Outward shift of the neighbours and maximum shift of a host atom for a set of point defects in crystals that contain germanium

Below are the calculated outward shift of the neighbours and maximum shift of a host atom of 9 point defects in crystals that contain germanium. All values were obtained with PBEsol in the unnamed plane-wave code.

```
crystal,crystal structure,defect,mean outward shift of neighbours (Å),max. shift of a host atom (Å)
Ti2Si3Ge,C222,"Ge-on-Ti antisite (site 1 of 3), cell of 24 atoms",0.097,0.131
GeSb2Te4,R-3m,"Ge vacancy, cell of 27 atoms",-0.081,0.388
Mg4SiGeO8,I-4,"O vacancy (next to 1 Si), cell of 27 atoms",-0.156,0.160
HfTiSiGe,Pm,"Ge vacancy (next to 3 Hf, 2 Si and 4 Ti), cell of 31 atoms",-0.047,0.226
Ge,P6_3/mmc,"Ge vacancy (site 1 of 2), cell of 71 atoms",-0.425,0.511
RhGe,P2_13,"Ge-on-Rh antisite, cell of 32 atoms",0.031,0.174
SiGe2C,P3m1,"Ge-on-Si antisite (next to 4 C), cell of 32 atoms",0.091,0.103
Ge3Sn,P6_3mc,"Ge vacancy (next to 1 Ge and 3 Sn), cell of 31 atoms",-0.457,0.499
Co2SiGe,P2_1,"Co-on-Si antisite (next to 7 Co, 3 Ge and 3 Si), cell of 32 atoms",0.001,0.158
```

Where the maximum shift of a host atom is larger, the outward shift of the neighbours is usually smaller. The tendency does not hold for the Ge vacancy in HfTiSiGe and the O vacancy in Mg4SiGeO8. The maximum shift of a host atom of the Ge vacancy in HfTiSiGe is larger, 0.226 Å against 0.160 Å, but its outward shift of the neighbours, -0.047 Å, is larger than that of the O vacancy in Mg4SiGeO8, -0.156 Å.

For the 5 crystals that contain silicon, the mean maximum shift of a host atom is 0.156 Å. For the remaining crystals it is 0.393 Å. At 0.511 Å, the maximum shift of a host atom of the Ge vacancy in Ge is the largest in the set. That of the Ge-on-Si antisite in SiGe2C, 0.103 Å, is the smallest.